# Calculated electron affinity, surface energy, minimum direct gap and ionisation energy of films that contain antimony

This table lists 13 films that contain antimony together with their electron affinity, surface energy, minimum direct gap and ionisation energy, each computed with LDA as implemented in GPAW 26.7.0.

```
crystal	crystal structure	film	electron affinity (eV)	surface energy (J/m²)	minimum direct gap (eV)	ionisation energy (eV)
SrLiSb(010)	Pnma	7.1 Å	2.44	0.77	1.08	3.51
CaZn2Sb2(11-20)	P-3m1	6.6 Å	3.89	0.67	0.63	4.20
CdSb(010)	Pbca	12.2 Å	4.27	0.47	0.62	4.61
BiSb(11-20)	R3m	6.6 Å	4.55	0.58	0.26	4.70
Al2InSb2As(100)	I-4m2	8.6 Å	4.32	0.65	0.66	4.90
AlIn2SbAs2(100)	Imm2	8.5 Å	4.19	0.63	0.94	5.04
In2SbAs(11-20)	R3m	4.4 Å	3.88	0.47	1.49	5.11
AlInSbAs(11-20)	P3m1	8.5 Å	4.16	0.47	1.36	5.15
InAlSb2(11-20)	R3m	4.4 Å	3.96	0.52	1.35	5.17
GaAlSb2(11-20)	R3m	4.3 Å	4.01	0.58	1.35	5.18
Al2InSb3(11-20)	P3m1	4.4 Å	3.94	0.54	1.40	5.22
GaInSbAs(11-20)	P3m1	4.3 Å	4.06	0.42	1.34	5.40
NaAg2SbS4(100)	I-42m	9.1 Å	4.57	0.43	1.17	5.51
```

On the whole, the data show an inverse tendency, with a lower ionisation energy mostly found alongside a higher surface energy. One exception is GaAlSb2(11-20) relative to CdSb(010). The surface energy is 0.58 J/m² for GaAlSb2(11-20) and 0.47 J/m² for CdSb(010), but the ionisation energy of GaAlSb2(11-20), 5.18 eV, is higher than the 4.61 eV of CdSb(010). Values of the surface energy range from 0.42 J/m² for GaInSbAs(11-20) to 0.77 J/m² for SrLiSb(010).